### Crystals with the zinc-blende structure: band gap, bulk modulus, shear modulus and mean nearest-neighbour distance

We calculate the band gap, bulk modulus, shear modulus and mean nearest-neighbour distance of 7 crystals with the zinc-blende structure with r2SCAN+rVV10 in the unnamed code, and the following table reports the results.

```
crystal,band gap (eV),bulk modulus (GPa),shear modulus (GPa),mean nearest-neighbour distance (Å)
BP,1.4,171.5,174,1.96
BAs,1.3,143.4,138,2.07
ZnO,1.1,154.2,39,1.97
SiGe,0.7,86.4,64,2.40
ZrC,0.7,154.3,40,2.20
HgSe,0.0,53.5,13,2.66
TaC,0.0,240.2,92,2.08
```

The band gap and the mean nearest-neighbour distance largely run against each other: where the band gap is larger, the mean nearest-neighbour distance is usually smaller. One exception concerns SiGe and TaC: SiGe has the larger band gap, 0.7 eV compared with 0.0 eV, but its mean nearest-neighbour distance, 2.40 Å, is larger than the 2.08 Å of TaC.